**Volume per atom and density of crystals of space group P-6m2 that contain oxygen**

Calculations with PBE in VASP 6.6.1 gave the volume per atom and density of the 20 crystals of space group P-6m2 that contain oxygen listed here. Unlike the other columns, the mean atomic mass was derived from the formula rather than calculated.

\begin{tabular}{lrrr}
\hline
crystal & volume per atom (Å³) & density (g/cm³) & mean atomic mass (u) \\
\hline
KHf3O2 & 18.86 & 8.901 & 101.09 \\
Lu3Sc2O & 23.69 & 7.370 & 105.14 \\
Zn2InO & 15.29 & 7.102 & 65.39 \\
Cd2BiO2 & 21.81 & 7.093 & 93.16 \\
La2HfO2 & 24.90 & 6.513 & 97.66 \\
La2Zr3O & 24.49 & 6.413 & 94.58 \\
Nb3Si2O & 15.79 & 6.150 & 58.48 \\
Sb2Te4O & 30.15 & 6.057 & 109.99 \\
MgRuO & 13.57 & 5.767 & 47.12 \\
BeCdO2 & 11.33 & 5.621 & 38.36 \\
LaSiO & 18.09 & 5.599 & 61.00 \\
LaYO & 24.99 & 5.400 & 81.27 \\
Sn2TeO3 & 22.51 & 5.078 & 68.84 \\
KHfO2 & 20.54 & 5.044 & 62.40 \\
MgNb2O4 & 12.94 & 5.025 & 39.16 \\
CoBrO & 17.21 & 4.980 & 51.61 \\
Sc2GaBiO2 & 23.06 & 4.808 & 66.77 \\
NaAl5O2 & 13.25 & 2.974 & 23.74 \\
MgO & 11.93 & 2.805 & 20.15 \\
Mg5O & 18.26 & 2.084 & 22.92 \\
\hline
\end{tabular}

Crystals with a higher mean atomic mass tended to have a larger volume per atom as well. An exception was KHf3O2: its mean atomic mass of 101.09 u was higher than the 81.27 u of LaYO, yet its volume per atom, 18.86 Å³, was smaller than that of LaYO, 24.99 Å³. A mean volume per atom of 14.18 Å³ was found for the 4 crystals that contain magnesium, compared with 20.37 Å³ for the remainder. The largest volume per atom was calculated for Sb2Te4O, at 30.15 Å³, and the smallest volume per atom for BeCdO2, at 11.33 Å³.